Crystals of space group Pm compared by band gaps

We calculated the band gaps of 17 crystals of space group Pm with optB86b-vdW, running the calculations in VASP 6.6.1. The table gathers the results. The structures used here were relaxed beforehand with rVV10, another method. The mean atomic mass in the table is not a result of the calculations. It follows directly from the chemical formula.

```
crystal	band gap (eV)	mean atomic mass (u)
WMoO6	1.435	47.0
Ge2SnPbS4	1.088	74.9
Pb4TeSeSO	0.950	135.4
Ge3SnSe3S	0.872	75.7
Ge2SnPbSe2S2	0.863	86.7
Ge2SnPbSe4	0.684	98.4
GeSnSeS	0.663	75.6
Mo4Te3Se4S	0.653	92.9
Ge3SnTe2Se2	0.505	93.7
Ge4TeSeSO	0.367	68.1
Al4B4PN7	0.304	17.5
Sn4TeSeSO	0.266	91.2
Hg3SnTe2Se2	0.000	141.7
ZnSnS2	0.000	62.1
HgSnS2	0.000	95.9
Sn4Te3Se4S	0.000	100.5
Al4B4AsN7	0.000	20.3
```

Going down a group for one element does not always move the band gap one way, as Ge4TeSeSO 0.367 eV, Sn4TeSeSO 0.266 eV, Pb4TeSeSO 0.950 eV shows. It is worth checking whether band gap and mean atomic mass are related. In this table they show no clear connection. Splitting the table helps here. Crystals that contain lead, 4 in all, average 0.896 eV in band gap, and the rest average 0.390 eV.